Band gaps results for crystals of space group C2/m that contain nitrogen

For 10 crystals of space group C2/m that contain nitrogen, the band gaps were calculated at the PBE level in CP2K. The results are tabulated below. Before these calculations, all structures were relaxed with r2SCAN. No calculation was needed for the mean atomic mass, which followed from the formula.

\begin{tabular}{lrr}
\hline
crystal & band gap (eV) & mean atomic mass (u) \\
\hline
Hf5S2N5 & 0.0 & 85.6 \\
ZrHfCN & 0.0 & 73.9 \\
Zr3HfN4 & 0.0 & 63.5 \\
Y3In4N7 & 1.2 & 58.9 \\
Nb2MoN3 & 0.0 & 54.0 \\
Y3Ga4N7 & 1.6 & 46.0 \\
Y2AlN3 & 0.6 & 41.1 \\
Y3Al4N7 & 1.2 & 33.8 \\
Sc2AlN3 & 0.5 & 26.5 \\
YAl5N6 & 1.9 & 25.7 \\
\hline
\end{tabular}

- For Y3Al4N7 1.2 eV, Y3Ga4N7 1.6 eV, Y3In4N7 1.2 eV, with one element moving down its group, the band gap followed no consistent trend.
- In most cases, the crystals with the higher mean atomic mass showed the smaller band gap.
- Against the tendency, Y3Ga4N7 shows a higher mean atomic mass than Sc2AlN3 (46.0 u vs. 26.5 u), while its band gap is larger (1.6 eV vs. 0.5 eV).